## Films that contain cadmium: surface energy, band gap and electron affinity

For 8 films that contain cadmium we ran PBEsol calculations in VASP. The table shows the resulting surface energy, band gap and electron affinity.

| crystal | crystal structure | film | surface energy (J/m²) | band gap (eV) | electron affinity (eV) |
|---|---|---|---|---|---|
| Cd2TeS(11-20) | P3m1 | 8.7 Å | 0.2 | 1.56 | 4.02 |
| Be2CdHgS4(11-20) | P3m1 | 3.7 Å | 0.2 | 2.43 | 3.67 |
| CdS(110) | zinc blende | 10.4 Å | 0.4 | 1.55 | 4.40 |
| ZnCdHgTe3(11-20) | P3m1 | 4.5 Å | 0.2 | 1.80 | 3.45 |
| CaCdAsBr(11-20) | P-6m2 | 4.8 Å | 0.1 | 1.96 | 2.85 |
| Mg2CdO3(100) | C2/m | 19.8 Å | 0.7 | 1.74 | 3.03 |
| ZnCd2SeS2(010) | Imm2 | 12.2 Å | 0.4 | 1.43 | 4.29 |
| Cd4HgSe4S(11-20) | R3m | 4.3 Å | 0.3 | 1.73 | 3.93 |

The band gap ranges from 1.43 eV for ZnCd2SeS2(010) up to 2.43 eV for Be2CdHgS4(11-20). On the whole, a larger band gap goes with a smaller electron affinity in this table. Expect some exceptions. Not every pair follows this. For Be2CdHgS4(11-20) the band gap is 2.43 eV and the electron affinity is 3.67 eV. For Mg2CdO3(100) they are 1.74 eV and 3.03 eV. So the larger band gap here comes with the larger electron affinity. The 3 crystals that contain mercury have a mean band gap of 1.99 eV. For the others the mean is 1.65 eV.